### Table of formation energy, density and mean nearest-neighbour distance for crystals of four elements

The workflow computed formation energy, density and mean nearest-neighbour distance for 17 crystals of four elements. It used OFR2 as the method and VASP as the program. The results are collected in the following table. Mean atomic masses are taken from the chemical formulas. They are not outputs of the calculations.

```
crystal,structure,mean atomic mass (u),formation energy (eV/atom),density (g/cm³),mean nearest-neighbour distance (Å)
ZrNb2WN4,P3m1,64.61,-1.199,9.994,2.18
Bi4TeSO4,Cmmm,105.96,-0.983,9.370,2.52
BaIn2AuGe,I4mm,127.31,-0.577,8.366,2.83
HfTi2VN4,Pmm2,47.65,-1.707,8.126,2.12
Ba2TaBiO6,C2/m,76.06,-2.655,8.117,2.16
ZrNb2VN4,P3m1,48.00,-1.437,7.691,2.16
CdAu2GeTe4,I-42m,136.17,-0.110,7.313,2.68
Zr3Al3PdRh2,P-62m,74.10,-0.851,7.214,2.65
KSrHf2O6,P4/mmm,57.97,-3.070,6.934,2.22
Lu4GeSnTe2,I-4,143.30,-0.534,6.525,2.78
TlCd2AgSe4,I-42m,106.62,-0.428,6.233,2.63
BeCu2GeTe4,I-4,89.89,-0.179,5.962,2.49
Ba3CaRu2Se9,P-3m1,91.00,-1.029,5.776,2.67
Ba3CaRu2S9,P-3m1,62.85,-1.193,4.580,2.55
Be2SiGeAs4,I-4,52.30,-0.233,4.510,2.29
KSrTi2O6,P4/mmm,31.84,-2.860,4.431,2.11
Ba2Al3FeO8,P3,38.53,-2.767,4.254,1.91
```

The largest mean nearest-neighbour distance in the table is that of BaIn2AuGe, 2.83 Å. The smallest is that of Ba2Al3FeO8, 1.91 Å. In this table, a higher mean atomic mass tends to go with a larger mean nearest-neighbour distance. The tendency has exceptions. Compare Ba2TaBiO6 with Be2SiGeAs4. The mean atomic mass is 76.06 u for Ba2TaBiO6 and 52.30 u for Be2SiGeAs4, so it is higher for Ba2TaBiO6. The mean nearest-neighbour distance is 2.16 Å for Ba2TaBiO6 and 2.29 Å for Be2SiGeAs4, which is smaller for Ba2TaBiO6.